# Point defects in crystals that contain tellurium: distance to the site's neighbours and change in volume per atom

Here we collect 11 point defects in crystals that contain tellurium and list their distance to the site's neighbours and change in volume per atom. All values were calculated with PBE, using VASP.

```
crystal      crystal structure                                            defect  mean distance to neighbours (Å)  change in volume (%)
Be4TeO7                  F-43m                        Sb-doped, cell of 48 atoms                            2.053                 6.901
B2TeS2                  I4_1md                        Sb-doped, cell of 30 atoms                            2.318                 3.398
ZnHg6Te6Se                 R3m                                           5.56% P                            2.440                -1.921
Cd5Te3Se2                  R3m                                           16.7% P                            2.553                -1.036
Zn5HgTe4Se2               P3m1                                          8.33% Sb                            2.614                -0.653
Pd3PtTe4Se4               P3m1                        Cl-doped, cell of 36 atoms                            2.717                 0.716
HgCdTe2                  P-4m2                                            25% Al                            2.733                -0.323
CdTe                  wurtzite  12.5% Bi, −3% biaxial strain in the (0001) plane                            2.868                 1.327
SnPbTeS                    R3m                        In-doped, cell of 28 atoms                            3.019                -2.464
GeTe                       R3m                                            25% Sb                            3.092                 5.558
CdPbTe2                   R-3m                                            25% Bi                            3.170                 2.382
```

The distance to the site's neighbours runs from 2.053 Å for Sb-doped Be4TeO7 up to 3.170 Å for CdPbTe2 with 25% Bi. The change in volume per atom and the distance to the site's neighbours of these crystals do not follow each other in any clear way.